**Crystals that contain copper: net spin moment per atom and c-axis Drude plasma energy**

The table below gives the net spin moment per atom and c-axis Drude plasma energy of 13 crystals that contain copper. All values were obtained from PBEsol calculations carried out in VASP 6.6.1.

| crystal | structure | net moment per atom (μB) | c-axis Drude plasma energy (eV) |
|---|---|---|---|
| CoNi2Cu | P-6m2 | 0.7 | 6.02 |
| TiNi2Cu | R3m | 0.1 | 3.51 |
| CoNi2Cu | R3m | 0.7 | 5.44 |
| CoCu | P3m1 | 0.8 | 5.43 |
| Co2NiCu | I4/mmm | 0.9 | 6.10 |
| TiCoNiCu | P4mm | 0.0 | 2.07 |
| AlCoNiCu | I-4m2 | 0.2 | 5.02 |
| CoNiCu | P3m1 | 0.7 | 6.05 |
| NiCu2Pt | R3m | 0.1 | 4.97 |
| Co2Cu | CdI2 type | 1.1 | 5.83 |
| FeCuPt2 | P4/mmm | 1.0 | 6.20 |
| FeNi2Cu | R3m | 0.8 | 4.78 |
| AlCoCu2 | R3m | 0.2 | 5.12 |

- In general, the net spin moment per atom tends to be larger where the c-axis Drude plasma energy is higher.
- The comparison of AlCoCu2 with FeNi2Cu runs counter to this trend. Although AlCoCu2 has the higher c-axis Drude plasma energy of the two (5.12 eV against 4.78 eV), its net spin moment per atom is smaller (0.2 μB against 0.8 μB).
- Of the crystals considered, FeCuPt2 has the highest c-axis Drude plasma energy, at 6.20 eV, whereas TiCoNiCu, at 2.07 eV, has the lowest.